The table lists net spin moments per atom for 16 crystals of space group Pmmm, calculated with WC in FLEUR. Structures were relaxed beforehand with PBE. The mean atomic mass is not a calculated result but follows from the formula.

```
crystal      net moment per atom (μB)  mean atomic mass (u)
MnCoNiPd                        1.475                    70
MnCoNi2                         0.000                    58
Ti2VWO8                         0.155                    38
Ti4Al7Co                        0.107                    37
CoNiRu2                         0.326                    80
MnFe2Co                         2.004                    56
Mn2CoNi                         0.003                    57
Ni2CuIr                         0.124                    93
MnNiPdPt                        1.179                   104
MnFeNiPt                        1.753                    91
MnZnNi2                         1.080                    59
MnFe2Co2Ni7                     1.341                    58
FeNiPdPt                        1.174                   104
TiCoCu2                         0.093                    58
Fe3Ni4Hg                        1.282                    75
MnFeCoNi                        1.867                    57
```

MnFe2Co shows the largest net spin moment per atom here (2.004 μB), while MnCoNi2 shows the smallest (0.000 μB). In this set, the net spin moment per atom does not follow the mean atomic mass in any clear way.

Although TiCoCu2 and MnFeCoNi nearly match in mean atomic mass (58 u against 57 u), their net spin moments per atom are clearly apart, 0.093 μB against 1.867 μB. For the 6 entries that contain iron, the mean net spin moment per atom comes to 1.570 μB, compared with 0.454 μB for the rest. Such calculations do not establish that each crystal can be made, and some of them exist only on paper.